The table below lists the densities of states near the Fermi level of 13 crystals of three elements, calculated with LDA in GPAW with local orbitals. All structures used here were relaxed beforehand with PBE+D3(BJ). The mean atomic mass is not a calculated quantity but follows directly from the chemical formula.

| crystal | structure | mean atomic mass (u) | DOS within 0.2 eV of the Fermi level (states/eV per atom) |
|---|---|---|---|
| HfSnS4 | C2/m | 71 | 0.120 |
| VPtS4 | P2/m | 62 | 0.426 |
| MoPI | P6_3mc | 85 | 0.257 |
| TaBiSe4 | P2/m | 118 | 0.176 |
| WAsBr | P-6m2 | 113 | 0.740 |
| ReMoS4 | P-6m2 | 68 | 0.553 |
| TiMoSe4 | P-6m2 | 77 | 0.248 |
| TiSeS | P3m1 | 53 | 0.260 |
| ReSeS | P6_3mc | 99 | 0.710 |
| HfTaSe4 | P2/m | 113 | 0.365 |
| CuSbS2 | Pmn2_1 | 62 | 0.099 |
| TaSnSe4 | P-3m1 | 103 | 0.349 |
| WPI | P6_3mc | 114 | 0.227 |

We find no systematic dependence of the mean atomic mass on the density of states near the Fermi level among these crystals. A similar density of states near the Fermi level does not imply a similar mean atomic mass, as MoPI (0.257 states/eV per atom, 85 u) and TiSeS (0.260 states/eV per atom, 53 u) show. The highest density of states near the Fermi level in the table is that of WAsBr, at 0.740 states/eV per atom, whereas CuSbS2, at 0.099 states/eV per atom, has the lowest.